# Crystals that contain oxygen and their band gap on the k-point mesh and net spin moment per atom

This table gives band gap on the k-point mesh and net spin moment per atom for 7 crystals that contain oxygen. The values are not measured. They were calculated with r2SCAN, using VASP. Before these calculations, the structures had been relaxed with PBE+U, which is a different method. Zero stands for any gap under 0.1 eV. Only the mean atomic mass does not come from the calculations. It is computed from the formula.

| crystal | structure | mean atomic mass (u) | gap on the k-point mesh (eV) | net moment per atom (μB) |
|---|---|---|---|---|
| MnI2O7 | Cmcm | 42.07 | 0.5 | 0.3 |
| Mn3Pb2O8 | R-3m | 54.40 | 1.4 | 0.7 |
| Ti2NiP2O10 | P2_1/c | 25.09 | 2.8 | 0.1 |
| RbCr3P5O19 | Cm | 25.01 | 0.0 | 0.2 |
| Sr3NiRuO6 | R-3c | 47.15 | 0.0 | 0.0 |
| Ca2Ta2V2O9 | P-3c1 | 45.86 | 1.9 | 0.0 |
| VAlW2O8 | P2/c | 47.80 | 0.2 | 0.0 |

In this table, the net spin moment per atom and the band gap on the k-point mesh show no clear relation.